A table of crystals of space group P4/nmm with formation energy and volume per atom

We ran LDA in VASP on 13 crystals of space group P4/nmm. What came out is the formation energy and volume per atom you see in the table. One column doesn't come from the calculations: the mean atomic mass. You get that from the formula.

```
crystal   formation energy (eV/atom)  mean atomic mass (u)  volume per atom (Å³)
GaAuSb                        0.0704                129.48                  22.7
BaCdAsF                      -1.9895                 85.92                  21.7
PbClF                        -1.9934                 87.22                  19.0
CsKWF6                       -2.7353                 52.20                  16.4
Be2Ge2Pb                      0.2646                 74.10                  16.3
ZrNiGe2                      -0.6773                 73.79                  15.5
ZrCoGe2                      -0.6582                 73.85                  15.4
LiBe2Ge2                     -0.0323                 34.04                  13.8
LiBeAs                       -0.5162                 30.29                  13.7
TiV2N                        -1.1147                 40.94                  11.1
MgCdO2                       -2.1128                 42.18                  11.1
TaCrN                        -1.0422                 82.32                  10.7
LiHO                         -1.7959                  7.98                   8.0
```

Which crystal has the largest volume per atom? That's GaAuSb, at 22.7 Å³. The smallest belongs to LiHO, at 8.0 Å³. Put the volume per atom next to the mean atomic mass. Mostly, when one goes up, so does the other. But look at CsKWF6 and TaCrN. CsKWF6 has the larger volume per atom, 16.4 Å³ against 10.7 Å³. Yet its mean atomic mass is lower: 52.20 u against 82.32 u.

Measured volumes are usually slightly larger than those from LDA. So the LDA densities are slightly too high.